The transverse speed of sound, Poisson's ratio and density of states near the Fermi level of 14 crystals that contain molybdenum were computed at the PBEsol level with Quantum ESPRESSO 7.5. The table below collects the results.

```
crystal	structure	transverse speed of sound (km/s)	Poisson's ratio	DOS within 0.2 eV of the Fermi level (states/eV per atom)
PtIrMo6	Pm-3	2.8	0.3485	1.21
Nb3MoN4	P-6m2	4.6	0.2755	0.26
AgMo3	P4/mmm	2.5	0.3565	0.93
RuMoN2	P-3m1	3.6	0.3480	0.81
TaMo3	Cmmm	3.0	0.3110	0.47
Ta2MoN3	P-6m2	3.9	0.2619	0.39
HfMoSi	P3m1	2.1	0.3702	0.52
NbMoN	P3m1	3.3	0.3300	0.62
Al2W3Mo3	R32	3.4	0.2676	0.44
MoSiAs	P4/nmm	3.5	0.2834	0.57
HfMo2	cubic Laves	2.4	0.3514	0.52
WMo	Cmmm	3.1	0.2988	0.54
AgPtMo6	Pm-3	2.7	0.3577	0.88
TaMoN	P4/nmm	3.7	0.2634	0.25
```

At 1.21 states/eV per atom, PtIrMo6 showed the highest density of states near the Fermi level of the table. TaMoN showed the lowest density of states near the Fermi level, at 0.25 states/eV per atom. A higher density of states near the Fermi level generally went together with a higher Poisson's ratio. One exception was RuMoN2: its density of states near the Fermi level was higher than that of HfMoSi (0.81 states/eV per atom against 0.52 states/eV per atom), yet its Poisson's ratio was lower (0.3480 against 0.3702). The mean density of states near the Fermi level was 0.37 states/eV per atom for the 3 crystals that contain tantalum, and 0.66 states/eV per atom for the rest.